# Table of maximum shift of a host atom and defect formation energy for carbon vacancies in crystals that contain carbon

The table lists the maximum shift of a host atom and defect formation energy of 16 carbon vacancies in crystals that contain carbon, calculated with SevenNet-0 in SevenNet.

```
crystal     crystal structure                                     defect  max. shift of a host atom (Å)  defect formation energy (eV)
HfTa2Nb2C5                 Cm  C vacancy (site 5 of 5), cell of 29 atoms                           0.12                          0.94
CO2                  P4_12_12                C vacancy, cell of 23 atoms                           0.28                          4.37
W5Mo2C7                    Cm  C vacancy (site 6 of 7), cell of 41 atoms                           0.07                          0.48
SiGePbC                   R3m                C vacancy, cell of 27 atoms                           0.22                         -1.91
Si7SnC8                    Cm  C vacancy (site 5 of 8), cell of 31 atoms                           0.34                          2.61
Si2SnC3                  Imm2  C vacancy (4-fold site), cell of 29 atoms                           0.24                          0.20
KAgMo2C2                P-6m2                C vacancy, cell of 23 atoms                           0.25                          0.95
C                     diamond                C vacancy, cell of 53 atoms                           0.23                          5.39
NbSi5C6                  P3m1  C vacancy (site 2 of 6), cell of 47 atoms                           0.04                          2.67
TiSiC2                   P3m1  C vacancy (site 6 of 8), cell of 47 atoms                           0.05                          1.00
SiSnC2                   P3m1  C vacancy (site 1 of 6), cell of 35 atoms                           0.18                         -0.38
SrC2                     C2/c                C vacancy, cell of 23 atoms                           0.30                          2.67
Ta3Nb2C5                 C2/m  C vacancy (site 1 of 3), cell of 29 atoms                           0.09                          0.53
VSiC2                    P3m1  C vacancy (site 1 of 6), cell of 47 atoms                           0.07                          1.30
Zr3HfCN3                 Amm2                C vacancy, cell of 31 atoms                           0.08                          1.92
HfNbCN                   P3m1                C vacancy, cell of 35 atoms                           0.09                          1.10
```

The maximum shift of a host atom ranges from 0.04 Å for the C vacancy in NbSi5C6 to 0.34 Å for the C vacancy in Si7SnC8. Comparing the defect formation energy with the maximum shift of a host atom does not reveal any clear pattern here. The 3 crystals that contain tin have a mean maximum shift of a host atom of 0.25 Å. For the others, the mean is 0.15 Å.

Here the defects are treated as neutral, with their energies given for exchange of atoms with the pure elements.